Computed degree of spin polarisation near the Fermi level, density of states near the Fermi level and formation energy of selected crystals that contain copper

For 10 crystals that contain copper, we calculated the degree of spin polarisation near the Fermi level, density of states near the Fermi level and formation energy with PBEsol, using VASP, and collect the results in the following table. The mean atomic mass in the table is not a result of the calculations. It follows directly from the chemical formula.

\begin{tabular}{lrrrrr}
\hline
crystal & structure & mean atomic mass (u) & degree of spin polarisation (\%) & DOS within 0.2 eV of the Fermi level (states/eV per atom) & formation energy (eV/atom) \\
\hline
La2CoCuO6 & R-3 & 49.6 & 92 & 0.602 & -2.2654 \\
MnCu2PtS4 & I-42m & 63.2 & 17 & 0.615 & -0.2895 \\
FeCuPt2 & P4/mmm & 127.4 & 60 & 0.763 & -0.1518 \\
KCrCuN2 & P-4m2 & 36.5 & 56 & 0.358 & -0.0971 \\
Fe2Cu2AsP & P4mm & 57.4 & 6 & 0.725 & -0.0654 \\
GaCoCu2 & Heusler & 63.9 & 35 & 0.749 & 0.0226 \\
Mn2CuSn & Ama2 & 73.0 & 5 & 0.759 & 0.1139 \\
Co3Cu & Cmmm & 60.1 & 71 & 1.123 & 0.1235 \\
InCoCu2 & P4mm & 75.2 & 24 & 0.708 & 0.1496 \\
CoCu2Ag & P3m1 & 73.5 & 55 & 0.714 & 0.2331 \\
\hline
\end{tabular}

The degree of spin polarisation near the Fermi level does not follow the formation energy in any obvious way here. The 5 crystals that contain cobalt have a mean degree of spin polarisation near the Fermi level of 55 %, compared with 29 % for the remaining crystals.

Whether all of these crystals can be made is not something these calculations show, and some exist only on paper.